Here are 7 crystals of space group Cmme that contain tungsten with their lattice parameters a. The values were calculated with PET-OMAD-S, using UPET 0.3.1. I should add that the mean atomic mass was not calculated in the runs. You get it from the formula alone.

```
crystal  mean atomic mass (u)   a (Å)
TaWSi4                  79.52  4.5717
TaW                    182.39  3.1923
TiWSi4                  57.34  4.5376
NbW                    138.37  3.1867
WMo                    139.90  3.1418
NbWSi4                  64.85  4.5738
WMoSi4                  65.36  4.5210
```

There is a tendency for a larger lattice parameter a to go with a lower mean atomic mass. It is a tendency, not a strict rule. An example that does not fit is TaWSi4, whose lattice parameter a of 4.5717 Å is larger than the 4.5376 Å of TiWSi4, while its mean atomic mass, at 79.52 u, is higher than the 57.34 u of TiWSi4. The lattice parameter a is largest for NbWSi4 (4.5738 Å) and smallest for WMo (3.1418 Å). The 4 crystals that contain silicon have a mean lattice parameter a of 4.5510 Å, the others one of 3.1736 Å.